## Crystals of three elements compared by minimum direct gap and effective electron mass

Calculations with mBJ, run in VASP 6.6.1, supplied the minimum direct gap and effective electron mass of the 10 crystals of three elements collected in the table below. All values refer to crystal structures that were relaxed beforehand with PBEsol.

| crystal | structure | minimum direct gap (eV) | electron mass (mₑ) |
|---|---|---|---|
| LuYO3 | R3c | 6.675 | 2.00 |
| Al3GaO6 | Pm | 5.117 | 0.55 |
| ZrSnO4 | C2 | 4.597 | 0.92 |
| Na2CdSe2 | Ibam | 2.897 | 0.32 |
| AlInS3 | R3c | 2.868 | 0.21 |
| TiHgO3 | R-3c | 2.714 | 0.64 |
| Si2SnC3 | I-4m2 | 2.557 | 0.33 |
| WPbO5 | Pm | 2.230 | 0.46 |
| ZrSiC2 | P6_3mc | 1.199 | 0.27 |
| MgHg4S5 | I-4m2 | 1.154 | 0.17 |

At one end of the range stands LuYO3, whose effective electron mass of 2.00 mₑ is the largest here. At the other end is MgHg4S5, with 0.17 mₑ. As a rule, crystals with a larger effective electron mass here also have a larger minimum direct gap, though the pattern is not without exceptions.

The comparison between WPbO5 and AlInS3 breaks the pattern. The effective electron mass is 0.46 mₑ for WPbO5 and 0.21 mₑ for AlInS3, but the minimum direct gap of WPbO5, 2.230 eV, is smaller than the 2.868 eV found for AlInS3. Also at odds with the trend are TiHgO3 and Na2CdSe2. The effective electron mass of TiHgO3 is larger (0.64 mₑ against 0.32 mₑ for Na2CdSe2), and yet Na2CdSe2 shows a minimum direct gap of 2.897 eV while that of TiHgO3 is 2.714 eV, so it is TiHgO3 whose minimum direct gap is smaller. Taken as a group, the 5 crystals that contain oxygen reach an average effective electron mass of 0.91 mₑ, whereas the rest average 0.26 mₑ.